Below are the mean nearest-neighbour distance and elastic constant C11 of 14 crystals that contain yttrium. All values were calculated with PBEsol using the unnamed plane-wave code.

| crystal | mean nearest-neighbour distance (Å) | C11 (GPa) |
|---|---|---|
| Li3Y (Fm-3m) | 3.09 | 16.94 |
| YIn3 (Cu3Au type) | 3.23 | 100.49 |
| Y2Sc2O (P4/mmm) | 2.49 | 107.41 |
| Y3MgO (Pm-3m) | 2.59 | 133.38 |
| YPtSn (half-Heusler) | 2.84 | 166.43 |
| Y3ZnN (Pm-3m) | 2.55 | 184.30 |
| YSc2InP4 (I4/mmm) | 2.70 | 200.17 |
| YTlO3 (R32) | 2.22 | 220.52 |
| YInO3 (R32) | 2.18 | 261.08 |
| YHfC2 (R-3m) | 2.36 | 325.71 |
| Y2Sc5InN8 (P4/mmm) | 2.27 | 366.66 |
| YScN2 (P4/mmm) | 2.34 | 372.42 |
| YAlN2 (P4/mmm) | 2.28 | 376.44 |
| YB6 (Pm-3m) | 1.82 | 471.24 |

None of the other crystals reaches the mean nearest-neighbour distance of YIn3, which is 3.23 Å, and none goes below that of YB6, which is 1.82 Å. As a rough rule here, the larger the mean nearest-neighbour distance, the lower the elastic constant C11. Compare YSc2InP4 with Y2Sc2O. The mean nearest-neighbour distance is larger for YSc2InP4 (2.70 Å against 2.49 Å), but the elastic constant C11 of YSc2InP4 is higher (200.17 GPa against 107.41 GPa).